For 6 crystals that contain boron, the mean nearest-neighbour distance, band gap and minimum optical phonon frequency listed in the table are results of calculations carried out with SIESTA at the revPBE level.

| crystal | mean nearest-neighbour distance (Å) | band gap (eV) | min. optical phonon at Γ (cm⁻¹) |
|---|---|---|---|
| GaBSb2 (P3m1) | 2.4366 | 0.000 | 52 |
| ZnIr2B2 (I4/mmm) | 2.2462 | 0.000 | 129 |
| InBP2 (P-4m2) | 2.2102 | 0.281 | 118 |
| GaBP2 (P-4m2) | 2.1419 | 0.486 | 165 |
| AlBP2 (P-4m2) | 2.1411 | 0.876 | 192 |
| InBN2 (P-4m2) | 1.8058 | 0.777 | 239 |

At one end of the range of mean nearest-neighbour distances stands GaBSb2 with 2.4366 Å, at the other InBN2 with 1.8058 Å. In most of these crystals a higher minimum optical phonon frequency is matched by a smaller mean nearest-neighbour distance, although this holds as a tendency rather than a rule. One pair that goes against it is ZnIr2B2 and InBP2. Although ZnIr2B2 has the higher minimum optical phonon frequency, 129 cm⁻¹ compared with 118 cm⁻¹, its mean nearest-neighbour distance of 2.2462 Å is larger than the 2.2102 Å of InBP2.